# Formation energy, degree of spin polarisation near the Fermi level and maximum atomic spin moment of crystals of space group I-4m2

For 11 crystals of space group I-4m2, I ran PBEsol calculations in VASP 6.6.1 and collected the formation energy, degree of spin polarisation near the Fermi level and maximum atomic spin moment in the table below. The mean atomic mass is given by the composition, so it does not come out of the calculations. These results do not establish that all the crystals can be made, and some of them have only been described on paper.

\begin{tabular}{lrrrr}
\hline
crystal & mean atomic mass (u) & formation energy (eV/atom) & degree of spin polarisation (\%) & max. spin moment of an atom (μB) \\
\hline
ErVO4 & 47.03 & -2.6656 & 96.6 & 2.88 \\
BaNbMnP2 & 69.42 & -0.8127 & 22.9 & 2.37 \\
PrGa3Pt & 109.03 & -0.7000 & 73.4 & 1.96 \\
GdYSi4 & 59.75 & -0.6549 & 13.2 & 6.72 \\
ZrVCoSi2 & 51.45 & -0.6170 & 4.1 & 0.88 \\
KMnRuAs2 & 68.99 & -0.3473 & 48.1 & 2.59 \\
BaNbMnSb2 & 105.74 & -0.3389 & 28.2 & 3.10 \\
ErCoAuB2 & 88.96 & -0.2684 & 62.7 & 2.62 \\
Er2H2C & 69.71 & -0.1162 & 95.9 & 2.72 \\
NbMnC & 53.29 & -0.0946 & 24.8 & 2.24 \\
V2GeTe4 & 97.84 & -0.0447 & 95.2 & 2.10 \\
\hline
\end{tabular}

Sorting by formation energy does not put the maximum atomic spin moment in any recognizable order.